## Mean nearest-neighbour distance, work function and surface energy of films that contain platinum

Below are mean nearest-neighbour distance, work function and surface energy of 8 films that contain platinum. All values were calculated with PBE in GPAW.

<table>
<tr><th>crystal</th><th>crystal structure</th><th>film</th><th>mean nearest-neighbour distance (Å)</th><th>work function (eV)</th><th>surface energy (J/m²)</th></tr>
<tr><td>Na4PdPtAs4(100)</td><td>C2/m</td><td>13.6 Å</td><td>2.7239</td><td>2.35</td><td>0.246</td></tr>
<tr><td>PtF4(110)</td><td>Fdd2</td><td>10.1 Å</td><td>1.9236</td><td>8.29</td><td>0.622</td></tr>
<tr><td>Rb2PtS2(100)</td><td>Immm</td><td>7.4 Å</td><td>2.6431</td><td>2.90</td><td>0.802</td></tr>
<tr><td>CuPtSn2(010)</td><td>Pnnm</td><td>14.3 Å</td><td>2.6671</td><td>4.33</td><td>0.822</td></tr>
<tr><td>PtSi(001)</td><td>Pnma</td><td>12.0 Å</td><td>2.4270</td><td>4.70</td><td>1.430</td></tr>
<tr><td>TiPtSi2(010)</td><td>Pmc2_1</td><td>19.9 Å</td><td>2.5023</td><td>4.67</td><td>1.467</td></tr>
<tr><td>CuPt(110)</td><td>P4/mmm</td><td>7.8 Å</td><td>2.6407</td><td>5.18</td><td>1.683</td></tr>
<tr><td>ZrPtSi(010)</td><td>Pnma</td><td>5.9 Å</td><td>2.5509</td><td>4.39</td><td>2.217</td></tr>
</table>

- The mean nearest-neighbour distance of Na4PdPtAs4(100), 2.7239 Å, is the largest in the table. That of PtF4(110), 1.9236 Å, is the smallest.
- Crystals with a larger work function mostly have a smaller mean nearest-neighbour distance, with some exceptions.
- One exception: the work function of CuPt(110) is larger than that of TiPtSi2(010), 5.18 eV against 4.67 eV, yet its mean nearest-neighbour distance, 2.6407 Å, is larger than 2.5023 Å.